**Computed electron affinity, ionisation energy and minimum direct gap for sheets that contain sulfur**

For 16 sheets that contain sulfur, the electron affinity, ionisation energy and minimum direct gap were calculated with HSE06@PBE, using GPAW 26.7.0, and are collected in the table. Before these calculations, the structures were relaxed with PBE+D3(BJ).

| crystal | form | electron affinity (eV) | ionisation energy (eV) | minimum direct gap (eV) |
|---|---|---|---|---|
| HgSO4 | 2 layers | 4.7 | 8.419 | 3.9 |
| SnS2 | parallel, S over a deeper S | 5.0 | 7.282 | 2.5 |
| ZrSn2S6 | single layer | 5.3 | 7.197 | 2.4 |
| ZrHfSn2S8 | 2 layers | 5.0 | 7.159 | 2.6 |
| ZrS2 | single layer | 4.8 | 6.944 | 2.9 |
| ZrHf3S8 | single layer | 4.8 | 6.906 | 2.1 |
| HfS2 | turned 180°, S over S | 4.9 | 6.874 | 2.9 |
| ZrHfS4 | 4 layers | 5.0 | 6.842 | 1.9 |
| Sb2SeSI2 | 2 layers | 4.4 | 6.488 | 2.2 |
| PtS2 | parallel, S over Pt | 4.5 | 6.485 | 2.3 |
| GaIn2Se2S | 2 layers | 4.4 | 6.113 | 1.8 |
| NbS2Cl2 | 2 layers | 3.5 | 5.863 | 2.4 |
| Bi2Te2S | single layer | 4.2 | 5.739 | 1.8 |
| Bi4Te4SeS | single layer | 4.2 | 5.684 | 1.8 |
| ReSeS | 2 layers | 3.7 | 5.541 | 1.9 |
| LaBiS2O | 2 layers | 4.4 | 5.416 | 1.0 |

The electron affinity is largest for ZrSn2S6 and smallest for NbS2Cl2, with values of 5.3 eV and 3.5 eV respectively. Where the electron affinity is larger, the ionisation energy is usually higher too. An exception is seen for ZrHfS4 and HgSO4: ZrHfS4 has the larger electron affinity of the two (5.0 eV against 4.7 eV), yet its ionisation energy is lower (6.842 eV against 8.419 eV).